This table covers 8 films that contain hafnium. For each one it gives the surface energy and mean nearest-neighbour distance. We calculated these with SevenNet-0+D3(BJ), using SevenNet.

```json
[
  {"crystal": "HfSiO4(100)", "crystal structure": "I-4m2", "film": "3.7 Å", "surface energy (J/m²)": 0.84, "mean nearest-neighbour distance (Å)": 1.777},
  {"crystal": "CaHfO2F2(11-20)", "crystal structure": "R3m", "film": "3.7 Å", "surface energy (J/m²)": 0.87, "mean nearest-neighbour distance (Å)": 2.065},
  {"crystal": "HfSnO4(100)", "crystal structure": "Cmmm", "film": "13.7 Å", "surface energy (J/m²)": 1.16, "mean nearest-neighbour distance (Å)": 2.036},
  {"crystal": "HfTiO4(100)", "crystal structure": "C2/m", "film": "10.1 Å", "surface energy (J/m²)": 1.17, "mean nearest-neighbour distance (Å)": 1.944},
  {"crystal": "Sr2HfSnO6(100)", "crystal structure": "I4/m", "film": "8.7 Å", "surface energy (J/m²)": 1.43, "mean nearest-neighbour distance (Å)": 2.122},
  {"crystal": "HfGeO4(010)", "crystal structure": "Cmmm", "film": "10.0 Å", "surface energy (J/m²)": 1.51, "mean nearest-neighbour distance (Å)": 1.945},
  {"crystal": "ZrHfO4(100)", "crystal structure": "P2_1", "film": "10.1 Å", "surface energy (J/m²)": 1.78, "mean nearest-neighbour distance (Å)": 2.053},
  {"crystal": "HfO2(010)", "crystal structure": "P2_1/c", "film": "7.8 Å", "surface energy (J/m²)": 2.77, "mean nearest-neighbour distance (Å)": 2.013}
]
```

Of all the crystals, Sr2HfSnO6(100) has the largest mean nearest-neighbour distance (2.122 Å). HfSiO4(100) has the smallest mean nearest-neighbour distance (1.777 Å). The surface energy does not tell us much about the mean nearest-neighbour distance in this table. There is no clear pattern.